Using GPAW with r2SCAN, the density of states near the Fermi level and defect formation energy were calculated for 10 point defects in crystals that contain silicon, and the results are collected in the table below.

| crystal | crystal structure | defect | DOS within 0.4 eV of the Fermi level (states/eV per atom) | defect formation energy (eV) |
|---|---|---|---|---|
| W3MoSi8 | Cmmm | W vacancy (site 2 of 2), cell of 35 atoms | 0.107 | 3.37 |
| CaSi2 | R-3m | Si interstitial, cell of 25 atoms | 0.217 | 3.22 |
| BaSi2 | CdI2 type | Si-on-Ba antisite, cell of 27 atoms | 0.287 | 2.08 |
| ZrSi2 | Cmcm | Zr vacancy, cell of 29 atoms | 0.228 | 2.02 |
| Ru5Si3 | Pbam | Ru vacancy (next to 8 Ru and 6 Si), cell of 31 atoms | 0.655 | 1.30 |
| Ti2PdIrSi4 | Pm | Pd vacancy, cell of 31 atoms | 0.443 | 0.87 |
| Li2Si | R-3m | Li vacancy (13-fold site), cell of 23 atoms | 0.177 | 0.86 |
| WMo3Si4Ge4 | P4mm | W-on-Mo antisite (next to 5 Ge and 5 Si), cell of 24 atoms | 0.146 | 0.58 |
| Si2Ge3C | P3m1 | Si-on-Ge antisite (next to 1 C), cell of 54 atoms | 0.088 | -0.44 |
| Ti3MoSi4 | Pm | Ti-on-Mo antisite, cell of 32 atoms | 0.500 | -1.14 |

Among these crystals, the density of states near the Fermi level is highest for the Ru vacancy in Ru5Si3 (0.655 states/eV per atom) and lowest for the Si-on-Ge antisite in Si2Ge3C (0.088 states/eV per atom). No clear tendency links the defect formation energy to the density of states near the Fermi level in these results. The Pd vacancy in Ti2PdIrSi4 and the Li vacancy in Li2Si are almost equal in defect formation energy, at 0.87 eV and 0.86 eV, yet they differ clearly in density of states near the Fermi level, which is 0.443 states/eV per atom for the Pd vacancy in Ti2PdIrSi4 and 0.177 states/eV per atom for the Li vacancy in Li2Si. Here the defects carry no charge, and the energies assume that atoms are exchanged with the pure elements.